The table lists maximum atomic spin moment and band gap for 13 sheets that contain nickel, calculated with PBE+D3(BJ) in GPAW.

| crystal | form | max. spin moment of an atom (μB) | band gap (eV) |
|---|---|---|---|
| TiNiCl6 | single layer | 1.45 | 1.35 |
| NiICl | single layer | 1.37 | 0.19 |
| NiPS3 | single layer | 1.25 | 0.00 |
| Ni2CuI6 | single layer | 1.16 | 0.00 |
| NiI2 | 2 layers | 1.27 | 0.17 |
| Ni2PBr2Cl | single layer | 0.80 | 0.00 |
| CaNiPI | 2 layers | 0.27 | 0.00 |
| NiBrCl | turned 180°, Cl over Br | 1.44 | 0.43 |
| CrNiO4 | 2 layers | 1.82 | 0.00 |
| NiPSeS2 | 2 layers | 1.18 | 0.00 |
| NiBr2 | 3 layers | 1.41 | 0.69 |
| NiCl2 | 3 layers | 1.48 | 1.09 |
| Ni3CuI8 | 2 layers | 1.20 | 0.00 |

Maximum atomic spin moment ranges from 0.27 μB for CaNiPI to 1.82 μB for CrNiO4. Band gap and maximum atomic spin moment tend to rise together: where band gap is larger, maximum atomic spin moment is mostly larger.

NiICl and CrNiO4 depart from this. The band gap of NiICl is larger (0.19 eV against 0.00 eV), but its maximum atomic spin moment is smaller (1.37 μB against 1.82 μB). Mean maximum atomic spin moment: 0.88 μB for the 4 crystals that contain phosphorus, 1.40 μB for the rest.